## Table of mean nearest-neighbour distance and density for crystals of three elements

This exercise uses 9 crystals of three elements. Their mean nearest-neighbour distance and density come from calculations with rVV10 in the unnamed plane-wave code. The mean atomic mass does not come from the calculations. It is found from the formula alone.

| crystal | structure | mean nearest-neighbour distance (Å) | density (g/cm³) | mean atomic mass (u) |
|---|---|---|---|---|
| B2AsN | Amm2 | 1.620 | 3.285 | 28 |
| Cu3GeO4 | Cm | 1.951 | 5.838 | 41 |
| AlSiS | R-3m | 2.352 | 2.202 | 29 |
| NiGeSe2 | P4mm | 2.479 | 5.440 | 72 |
| MoSeS | R3m | 2.483 | 5.783 | 69 |
| MoSeS | P-3m1 | 2.503 | 5.761 | 69 |
| Al4RhRu3 | P4/mmm | 2.611 | 7.777 | 64 |
| In4Te3S3 | C2/m | 2.721 | 5.429 | 94 |
| In2TeSe | R3m | 2.798 | 5.368 | 109 |

Sort the crystals by mean atomic mass. The mean nearest-neighbour distance then mostly grows as well. So a higher mean atomic mass tends to mean a larger mean nearest-neighbour distance. The trend fails for NiGeSe2 and Al4RhRu3. Their mean atomic mass values are 72 u and 64 u. Their mean nearest-neighbour distance values are 2.479 Å and 2.611 Å. The mean nearest-neighbour distance of NiGeSe2 is smaller, although its mean atomic mass is higher. In2TeSe has the largest mean nearest-neighbour distance in the table, 2.798 Å. The smallest mean nearest-neighbour distance belongs to B2AsN, with 1.620 Å.